# Computed lattice parameter a and density of crystals with the rutile structure

The following lattice parameter a and density of 7 crystals with the rutile structure were calculated with UPET 0.3.1 at the PET-OMAD-S level. Mean atomic masses are taken from the formulas, not from the calculations.

| crystal | a (Å) | density (g/cm³) | mean atomic mass (u) |
|---|---|---|---|
| PbI2 | 7.524 | 5.689 | 154 |
| Cs2O | 6.946 | 4.581 | 94 |
| GeSe2 | 6.138 | 5.477 | 77 |
| SnS2 | 6.076 | 4.359 | 61 |
| GeS2 | 5.854 | 3.861 | 46 |
| CaCl2 | 6.333 | 2.217 | 37 |
| SiS2 | 5.576 | 2.973 | 31 |

In general, the mean atomic mass is higher where the lattice parameter a is larger. The tendency does not hold for CaCl2 and SnS2. With a larger lattice parameter a (6.333 Å against 6.076 Å), CaCl2 still has a lower mean atomic mass (37 u against 61 u). Along SiS2 5.576 Å, GeS2 5.854 Å, SnS2 6.076 Å, where only one element changes down its group, the lattice parameter a rises at each step.